### Crystals of three elements compared by minimum direct gaps

Calculations with HSE06@PBE in GPAW give the minimum direct gaps of the 12 crystals of three elements collected in the table. The crystal structures had been relaxed beforehand with another method, PBE. Unlike the other columns, the mean atomic mass was not calculated but taken from the formula.

| crystal | structure | mean atomic mass (u) | minimum direct gap (eV) |
|---|---|---|---|
| Mg2SiO4 | I-42d | 20.1 | 5.95 |
| Al2BN3 | P3m1 | 17.8 | 5.44 |
| Cd2PbF6 | I4/mmm | 60.7 | 4.87 |
| SnSiO4 | P-6m2 | 35.1 | 4.49 |
| MoPbO4 | I4_1/a | 61.2 | 4.28 |
| Mg4ZnS5 | C2/m | 32.3 | 3.18 |
| MgZn3O4 | Cm | 35.6 | 2.99 |
| Zn2SeS | Pmn2_1 | 60.4 | 2.44 |
| Sn4SeS7 | R3m | 64.9 | 1.71 |
| MgSiSb2 | I-42d | 74.0 | 1.41 |
| BaPbO2 | P4/mmm | 94.1 | 1.41 |
| Mg2AsBr | R3m | 50.9 | 0.84 |

Looking down the column for minimum direct gap, we find the largest value for Mg2SiO4 (5.95 eV) and the smallest for Mg2AsBr (0.84 eV). On the whole, the minimum direct gap is smaller where the mean atomic mass is higher, though the tendency is not without exceptions. The tendency has exceptions. One is Cd2PbF6, which has a higher mean atomic mass than Mg4ZnS5 (60.7 u against 32.3 u) but a minimum direct gap of 4.87 eV, larger than the 3.18 eV of Mg4ZnS5.